Computed density and band gap of selected crystals of space group R3c that contain oxygen

This table collects calculated density and band gap for 10 crystals of space group R3c that contain oxygen. All values come from PBEsol calculations carried out in VASP.

```
crystal  density (g/cm³)  band gap (eV)
LaBiO3              7.90           3.19
Ag3AsO3             7.70           1.89
Ag3SbO3             8.12           1.83
Ag3BiO3             8.48           1.62
Ag3PO3              7.23           1.24
AlFeO3              4.68           0.19
VGaO3               5.67           0.00
CrSnO3              6.60           0.00
TiInO3              6.15           0.00
MnSnO3              6.28           0.00
```

- No crystal in the table exceeds the density of Ag3BiO3, which is 8.48 g/cm³, and none falls below that of AlFeO3, which is 4.68 g/cm³.
- A higher density generally goes with a larger band gap in this table, with some exceptions.
- Compared with AlFeO3, CrSnO3 has the higher density (6.60 g/cm³ against 4.68 g/cm³) and yet the smaller band gap (0.00 eV against 0.19 eV).
- A further exception is found in Ag3BiO3 and LaBiO3. Although the density of Ag3BiO3 is higher, at 8.48 g/cm³ compared with 7.90 g/cm³, its band gap (1.62 eV) is smaller than that of LaBiO3 (3.19 eV).
- The density increases steadily along the series Ag3PO3 7.23 g/cm³, Ag3AsO3 7.70 g/cm³, Ag3SbO3 8.12 g/cm³, Ag3BiO3 8.48 g/cm³, in which one element is replaced by the next below it in its group.
- Splitting the table gives a mean density of 7.88 g/cm³ for the 4 crystals that contain silver and of 6.21 g/cm³ for all others.